This table holds calculated density of states near the Fermi level and defect formation energy for 14 point defects in crystals that contain molybdenum. The method was PBE, and the program was Quantum ESPRESSO 7.5.

```
crystal     crystal structure                                                      defect  DOS within 0.4 eV of the Fermi level (states/eV per atom)  defect formation energy (eV)
TiMoN                    P31m                           Mo interstitial, cell of 28 atoms                                                       0.55                          7.23
MoN                    P6_3mc                            B interstitial, cell of 33 atoms                                                       0.42                          3.70
HfMoN2                  P-6m2                            N interstitial, cell of 37 atoms                                                       0.23                          3.40
VWMo2Si8                I-4m2   Si vacancy (next to 3 Mo, 5 Si and 2 W), cell of 23 atoms                                                       0.43                          2.88
Zr2Rh3Mo                 R-3m                                Rh vacancy, cell of 23 atoms                                                       1.00                          2.81
Al10WMo                  P312                  Al vacancy (site 5 of 5), cell of 35 atoms                                                       0.28                          2.00
ZrMo2             cubic Laves                         Mo-on-Zr antisite, cell of 24 atoms                                                       0.72                          1.82
Al5CuWMo               P4/mmm  Mo-on-Al antisite (next to 8 Al and 4 W), cell of 32 atoms                                                       0.30                          1.29
Ta5MoN6                 P-31m           Mo-on-Ta antisite (site 2 of 3), cell of 36 atoms                                                       0.34                          0.99
AlMo3                   Pm-3n                            H interstitial, cell of 33 atoms                                                       0.45                          0.45
Ti4AlMo2Sn               R-3m                         Al-on-Sn antisite, cell of 32 atoms                                                       0.64                         -0.27
W4MoN5                  P-6m2                   N vacancy (site 2 of 3), cell of 39 atoms                                                       0.45                         -0.58
WMoN2                P6_3/mmc                          Mo-on-W antisite, cell of 32 atoms                                                       0.42                         -0.60
TaMoN2                   Pmm2                         Ta-on-Mo antisite, cell of 32 atoms                                                       0.37                         -1.56
```

Of all entries, the Mo interstitial in TiMoN shows the highest defect formation energy, 7.23 eV. At the other end is the Ta-on-Mo antisite in TaMoN2, with -1.56 eV. The density of states near the Fermi level gives no useful guide to the defect formation energy for these crystals.